Properties of crystals that contain oxygen: band gap and formation energy

The table below lists the band gap and formation energy of 8 crystals that contain oxygen, calculated with r2SCAN in VASP. The chemical formula fixes the mean atomic mass, so this quantity requires no calculation.

| crystal | band gap (eV) | formation energy (eV/atom) | mean atomic mass (u) |
|---|---|---|---|
| Sr3Nb2O8 (R-3m) | 4.9 | -3.19 | 44.36 |
| BaSn2PbO6 (Pmm2) | 1.8 | -2.05 | 67.79 |
| HfNb3O8 (P-42m) | 0.0 | -2.94 | 48.77 |
| IrRuO4 (P-42_1m) | 0.0 | -1.09 | 59.55 |
| CdCo4O5 (I-4m2) | 0.0 | -1.11 | 42.81 |
| SrNiO2 (Cmcm) | 0.0 | -1.93 | 44.58 |
| HfTiO4 (R-3m) | 1.9 | -3.45 | 48.39 |
| Ba2Ti3PbO9 (P-3m1) | 2.2 | -3.15 | 51.30 |

In most cases, a crystal with a higher formation energy than another has the smaller band gap of the two. The tendency does not hold for Sr3Nb2O8 and HfTiO4: Sr3Nb2O8 has the higher formation energy of the two, -3.19 eV/atom against -3.45 eV/atom, but its band gap, 4.9 eV, is larger than that of HfTiO4, 1.9 eV. The band gap of Sr3Nb2O8 is 4.9 eV, that of Ba2Ti3PbO9 is 2.2 eV, even though their formation energy is nearly identical (-3.19 eV/atom and -3.15 eV/atom).